I ran PET-OMat-S calculations in UPET 0.3.1 for 7 point defects in crystals that contain germanium and collected their maximum shift of a host atom and defect formation energy in the table below.

```
crystal     crystal structure                                                       defect  max. shift of a host atom (Å)  defect formation energy (eV)
SiGe5N8                   I-4            Si-on-Ge antisite (site 1 of 2), cell of 28 atoms                          0.101                          −2.3
Si3Ge3C2                 P3m1  Si-on-Ge antisite (next to 1 Ge and 3 Si), cell of 32 atoms                          0.037                          −0.2
CoNiGe2                Pmn2_1                          Ni-on-Co antisite, cell of 32 atoms                          0.068                          −0.2
GeC7                    P-43m           C vacancy (next to 3 C and 1 Ge), cell of 63 atoms                          0.666                           0.3
SiGe                     Imm2                             H interstitial, cell of 33 atoms                          0.681                           1.0
Si4GeSn2C5                 Pm             C-on-Sn antisite (4-fold site), cell of 24 atoms                          0.472                           1.6
Si3Ge                    P3m1                  Si vacancy (next to 4 Si), cell of 71 atoms                          2.229                           2.8
```

Of all entries, the Si vacancy in Si3Ge shows the largest maximum shift of a host atom (2.229 Å), while the Si-on-Ge antisite in Si3Ge3C2 shows the smallest maximum shift of a host atom (0.037 Å). In general, a larger maximum shift of a host atom goes with a higher defect formation energy in this set, with some exceptions. An example against the trend: the Si-on-Ge antisite in SiGe5N8 has a larger maximum shift of a host atom than the Si-on-Ge antisite in Si3Ge3C2, 0.101 Å compared with 0.037 Å, and still a lower defect formation energy, −2.3 eV compared with −0.2 eV. For the defects, which are neutral, the energies assume exchange of atoms with the pure elements.